Each row of the table is one of 13 films with (100) faces, and the columns give the band gap and ionisation energy. These numbers were not measured but calculated, with PBEsol in VASP.

| crystal | crystal structure | film | band gap (eV) | ionisation energy (eV) |
|---|---|---|---|---|
| HfTiO4(100) | Pmn2_1 | 5.8 Å | 4.12 | 7.638 |
| Li2SnO3(100) | Cmc2_1 | 10.1 Å | 2.29 | 6.198 |
| Al2GaN3(100) | Cmc2_1 | 9.4 Å | 2.65 | 5.894 |
| CdHgS2(100) | Pca2_1 | 10.8 Å | 0.95 | 5.722 |
| MgZn2O3(100) | C2 | 9.7 Å | 1.69 | 5.589 |
| Al2In2S5O(100) | C2 | 9.1 Å | 0.95 | 5.562 |
| Mg3ZnSnO5(100) | – | 9 Å, Sn at the surface | 0.75 | 5.205 |
| Pb5Se3S2(100) | I4/mmm | 4.3 Å | 1.56 | 4.822 |
| In5Sb2P3(100) | I-4m2 | 4.3 Å | 0.99 | 4.782 |
| Ga3Bi2P(100) | Imm2 | 4.2 Å | 0.97 | 4.692 |
| SiGeSn(100) | Ima2 | 8.2 Å, H-capped | 0.86 | 4.470 |
| Sc2AlN3(100) | C2/m | 13.8 Å | 0.55 | 4.109 |
| Sr4MgZnN4(100) | Cmmm | 8.1 Å | 0.20 | 3.174 |

There is a tendency in the table: where the band gap is larger, the ionisation energy is usually higher as well. It is a tendency, not a strict law, so some crystals may not follow it. Pb5Se3S2(100) does not follow this pattern. Its band gap of 1.56 eV is larger than the 0.95 eV of CdHgS2(100), yet its ionisation energy, 4.822 eV, is lower than that of CdHgS2(100) (5.722 eV). We find another exception in Ga3Bi2P(100) and Mg3ZnSnO5(100). Although the band gap is larger for Ga3Bi2P(100) (0.97 eV) than for Mg3ZnSnO5(100) (0.75 eV), the ionisation energy of Ga3Bi2P(100), 4.692 eV, is lower than that of Mg3ZnSnO5(100), which is 5.205 eV. The crystal with the highest ionisation energy is HfTiO4(100) (7.638 eV), and the one with the lowest ionisation energy is Sr4MgZnN4(100) (3.174 eV).